What you see in the table are the change in volume per atom, maximum atomic spin moment, maximum gap near the Fermi level and distance to the site's neighbours of 12 antimony-doped crystals, calculated with r2SCAN+D3(BJ) using the unnamed plane-wave code.

| crystal | crystal structure | defect | change in volume (%) | max. spin moment of an atom (μB) | max. gap near the Fermi level (eV) | mean distance to neighbours (Å) |
|---|---|---|---|---|---|---|
| Sn4Se7S | P3m1 | Sb-doped, cell of 36 atoms | -0.5 | 0.20 | 0.23 | 2.900 |
| Ga2TeS2 | I4_1md | Sb-doped, cell of 40 atoms | 0.0 | 0.37 | 1.14 | 2.620 |
| ZrSiO4 | I4_1/amd | Sb-doped, cell of 48 atoms | 0.5 | 0.27 | 2.50 | 2.237 |
| MgRhF6 | R-3 | Sb-doped, cell of 32 atoms | 1.1 | 0.42 | 2.14 | 1.888 |
| SiSe2 | Ibam | Sb-doped, cell of 48 atoms | 1.2 | 0.20 | 1.17 | 2.615 |
| AlS | P6_3mc | Sb-doped, cell of 48 atoms | 1.3 | 0.20 | 0.61 | 2.572 |
| SiS2 | Ibam | Sb-doped, cell of 36 atoms | 2.5 | 0.21 | 1.86 | 2.484 |
| BeAg2SiS4 | I-4 | Sb-doped, cell of 40 atoms | 2.7 | 0.13 | 1.17 | 2.496 |
| ZnCu2SiSe4 | Pmn2_1 | Sb-doped, cell of 32 atoms | 3.0 | 0.13 | 0.65 | 2.645 |
| CdCu2SiS4 | Pmn2_1 | Sb-doped, cell of 32 atoms | 3.3 | 0.18 | 0.87 | 2.504 |
| KNaSe | half-Heusler | Sb-doped, cell of 24 atoms | 3.4 | 0.45 | 1.46 | 3.292 |
| Ca2SiO4 | I4/mmm | Sb-doped, cell of 35 atoms | 7.1 | 0.22 | 3.28 | 2.029 |

The maximum gap near the Fermi level and the change in volume per atom seem unrelated for these crystals, at least in any way the table makes clear. If you scan the change in volume per atom column, the top value belongs to Sb-doped Ca2SiO4 with 7.1 % and the bottom value to Sb-doped Sn4Se7S with -0.5 %.